# Comparing band gap on the k-point mesh and net spin moment per atom across crystals that contain manganese

Below are 8 crystals that contain manganese. Their band gap on the k-point mesh and net spin moment per atom come from calculations with r2SCAN, run in VASP 6.6.1. These results rest on structures relaxed with PBE+U, which is another method than the one used here. A gap below 0.1 eV counts as zero. The mean atomic mass follows from the formula alone. No calculation of the crystal is needed for it.

| crystal | structure | gap on the k-point mesh (eV) | net moment per atom (μB) | mean atomic mass (u) |
|---|---|---|---|---|
| Mn3FeF10 | P2_1/c | 0.47 | 1.36 | 29.3 |
| SrMn2O5 | C2 | 0.00 | 0.77 | 34.7 |
| Sr3MnFeO6 | R-3c | 0.29 | 0.64 | 42.7 |
| MnCdSiO5 | C2/c | 1.18 | 0.37 | 34.4 |
| Ca3Nb2MnO9 | P-3m1 | 1.06 | 0.33 | 33.7 |
| Ca2MnGe2O8 | P4bm | 1.78 | 0.00 | 31.4 |
| LiMnPO4 | Pnma | 3.61 | 0.00 | 22.4 |
| Mn2Fe2Bi2O9 | P2_1/c | 0.74 | 0.00 | 52.2 |

The net spin moment per atom and the band gap on the k-point mesh tend to move in opposite directions. A crystal with a larger net spin moment per atom usually has a smaller band gap on the k-point mesh. Not every pair fits. Compare MnCdSiO5 (net spin moment per atom 0.37 μB, band gap on the k-point mesh 1.18 eV) with Mn2Fe2Bi2O9 (net spin moment per atom 0.00 μB, band gap on the k-point mesh 0.74 eV). The net spin moment per atom is larger for MnCdSiO5, and yet the band gap on the k-point mesh is larger.